Here we look at 10 crystals of space group P2/m. Their density of states near the Fermi level, volume per atom, density and lattice parameter b were calculated with LDA, using GPAW 26.7.0, and are given in the table.

\begin{tabular}{lrrrr}
\hline
crystal & DOS within 0.2 eV of the Fermi level (states/eV per atom) & volume per atom (Å³) & density (g/cm³) & b (Å) \\
\hline
TiW3 & 0.84 & 15.194 & 16.38 & 4.3964 \\
CrMoSe2C2 & 0.47 & 13.926 & 6.56 & 3.0180 \\
TiNbMo2 & 1.11 & 15.451 & 8.94 & 4.3384 \\
Nb2WMo & 0.58 & 15.960 & 12.11 & 4.4797 \\
TaNb5 & 1.40 & 17.049 & 10.48 & 4.5717 \\
NbVMo2 & 0.69 & 14.850 & 9.39 & 4.3261 \\
NbVC & 0.42 & 11.918 & 7.24 & 3.0116 \\
ZrNbC & 0.64 & 14.830 & 7.32 & 3.2109 \\
TaNbMo2 & 0.61 & 15.936 & 12.13 & 4.4237 \\
ReMoSe2C2 & 0.38 & 14.885 & 8.63 & 3.0584 \\
\hline
\end{tabular}

Of all the crystals in the table, TaNb5 has the largest lattice parameter b (4.5717 Å) and NbVC the smallest (3.0116 Å). When we compare the lattice parameter b with the volume per atom, we see that a larger lattice parameter b usually comes with a larger volume per atom.

One case that goes against this is TiW3 compared with TiNbMo2. With a lattice parameter b of 4.3964 Å against 4.3384 Å, TiW3 has the larger lattice parameter b, but its volume per atom of 15.194 Å³ is smaller than the 15.451 Å³ of TiNbMo2. The 4 crystals that contain carbon have a mean lattice parameter b of 3.0747 Å, compared with 4.4227 Å for the others. We should keep in mind that LDA usually underestimates volumes slightly, and so overestimates densities slightly.